For 11 crystals of space group I4/mmm, the volume per atom, maximum atomic spin moment, density and degree of spin polarisation near the Fermi level below were calculated with PBEsol using VASP 6.6.1.

| crystal | volume per atom (Å³) | max. spin moment of an atom (μB) | density (g/cm³) | degree of spin polarisation (%) |
|---|---|---|---|---|
| Ti3Co2Cu2 | 12.9 | 0.478 | 7.16 | 30.64 |
| Nb2VN3 | 9.9 | 0.667 | 7.77 | 11.52 |
| Mn8Cr | 10.6 | 0.997 | 8.59 | 32.43 |
| Co3Ni | 10.4 | 1.640 | 9.42 | 70.96 |
| VAg8 | 16.6 | 2.537 | 10.19 | 47.42 |
| ErNi2Si2 | 14.5 | 2.585 | 7.81 | 54.34 |
| Fe2Pd | 12.6 | 2.717 | 9.56 | 59.73 |
| FePb2N2 | 16.8 | 2.782 | 9.87 | 24.58 |
| Eu2CuO4 | 12.6 | 6.018 | 8.11 | 92.32 |
| GdPt2Si2 | 16.9 | 6.789 | 11.84 | 13.44 |
| GdOs2Si2 | 16.6 | 6.801 | 11.89 | 11.92 |

Crystals with a higher density mostly have a larger maximum atomic spin moment. VAg8 is an exception: its density is higher than that of Eu2CuO4 (10.19 g/cm³ against 8.11 g/cm³), yet its maximum atomic spin moment is smaller (2.537 μB against 6.018 μB). Of these crystals, GdOs2Si2 has the highest density, at 11.89 g/cm³, and Ti3Co2Cu2 the lowest density, at 7.16 g/cm³.